Density and mean nearest-neighbour distance across crystals that contain nickel

The table below covers 7 crystals that contain nickel. The density and mean nearest-neighbour distance in it were calculated with EAM, using LAMMPS. The mean atomic mass isn't something we calculated. It follows directly from the formula.

```
crystal      structure  density (g/cm³)  mean atomic mass (u)  mean nearest-neighbour distance (Å)
Fe3CoNi4Pt4       Pmm2             14.3                   103                                 2.54
Fe9NiPdPt         Amm2              9.9                    72                                 2.54
NiCu3             C2/m              8.9                    62                                 2.53
Co5NiCu2        P4/mmm              8.8                    60                                 2.50
FeCo2Ni            R3m              8.6                    58                                 2.51
FeNi              Pmma              8.3                    57                                 2.50
Al3Ni2           P-3m1              4.9                    40                                 2.43
```

So mean nearest-neighbour distance and mean atomic mass tend to rise together, and a larger mean nearest-neighbour distance generally means a higher mean atomic mass. If you compare FeCo2Ni with Co5NiCu2, it goes against the trend. FeCo2Ni has the larger mean nearest-neighbour distance (2.51 Å against 2.50 Å), and still its mean atomic mass (58 u) is lower than that of Co5NiCu2 (60 u).